Below are minimum direct gaps of 12 crystals that contain oxygen. None of the values is measured. They were computed in Quantum ESPRESSO with PBEsol+U. These calculations start from structures relaxed with PBEsol. The mean atomic mass is not a calculated result. It follows from the formula.

<table>
<tr><th>crystal</th><th>structure</th><th>mean atomic mass (u)</th><th>minimum direct gap (eV)</th></tr>
<tr><td>HfSiO4</td><td>F-43m</td><td>45.1</td><td>4.917</td></tr>
<tr><td>SiGeO4</td><td>F-43m</td><td>27.5</td><td>4.298</td></tr>
<tr><td>Hf3TiO8</td><td>I-42m</td><td>59.3</td><td>3.798</td></tr>
<tr><td>Hf3SnO8</td><td>I-42m</td><td>65.2</td><td>3.794</td></tr>
<tr><td>BaSrHf2O6</td><td>Fm-3m</td><td>67.8</td><td>3.727</td></tr>
<tr><td>Ba2ZrTiO6</td><td>Pmm2</td><td>51.0</td><td>2.870</td></tr>
<tr><td>HfTiPb2O6</td><td>Imm2</td><td>73.7</td><td>2.763</td></tr>
<tr><td>NaLaTi2O6</td><td>I-42m</td><td>35.4</td><td>2.420</td></tr>
<tr><td>Ti2GaCuO6</td><td>R3</td><td>32.5</td><td>1.768</td></tr>
<tr><td>BaSn2PbO6</td><td>Pmm2</td><td>67.8</td><td>1.641</td></tr>
<tr><td>Na2CuAuO4</td><td>Amm2</td><td>46.3</td><td>0.542</td></tr>
<tr><td>MgZn2CdO4</td><td>P3m1</td><td>41.4</td><td>0.520</td></tr>
</table>

No crystal here exceeds HfSiO4 in minimum direct gap, at 4.917 eV. None falls below MgZn2CdO4, at 0.520 eV. Knowing the minimum direct gap of a crystal here says little about its mean atomic mass. Split the table by whether the crystals contain hafnium. The 5 that do average 3.800 eV in minimum direct gap. The rest average 2.008 eV. Not all of these crystals are known to be makeable. The calculations do not settle this. Some exist only on paper.